### Calculated values of minimum direct gaps across crystals that contain phosphorus

Below we give the minimum direct gaps for 17 crystals that contain phosphorus, as calculated with HSEsol in VASP. Before computing these values, we optimize the structures with PBEsol. We obtain the mean atomic mass from the chemical formula, not from the calculations.

| crystal | minimum direct gap (eV) | mean atomic mass (u) |
|---|---|---|
| BaPb2P2 (P-3m1) | 0.470 | 123 |
| In3As2P (P6_3mc) | 0.648 | 88 |
| Ga2SbP (P-4m2) | 0.834 | 73 |
| Ga6SbAsP4 (Pm) | 1.278 | 62 |
| Al12BiSb2As3P6 (P1) | 1.290 | 49 |
| GaIn2P3 (P3m1) | 1.351 | 65 |
| KZrPBr2 (P-6m2) | 1.470 | 64 |
| Ga2AsP (P3m1) | 1.526 | 61 |
| Ga2AsP (Pmn2_1) | 1.633 | 61 |
| Ga3As2P (P3m1) | 1.685 | 65 |
| KHfPBr2 (P-6m2) | 1.687 | 82 |
| GaInP2 (P-4m2) | 1.772 | 62 |
| Ru3OsP8 (C2/m) | 1.851 | 62 |
| Al2AsP (P-4m2) | 2.064 | 40 |
| AlB2PN2 (P3m1) | 2.163 | 18 |
| Al3As2P (P3m1) | 2.943 | 44 |
| MgP2O6 (P4_2/mnm) | 4.559 | 20 |

Of all entries, MgP2O6 shows the largest minimum direct gap, at 4.559 eV, while BaPb2P2 shows the smallest minimum direct gap, at 0.470 eV. The mean atomic mass and the minimum direct gap run in opposite directions: where the mean atomic mass is higher, the minimum direct gap is usually smaller. One exception is KHfPBr2: its mean atomic mass is higher than that of Ga6SbAsP4 (82 u against 62 u), yet its minimum direct gap is larger (1.687 eV against 1.278 eV). These results say nothing about whether all the crystals can be made, and several of them are so far only hypothetical.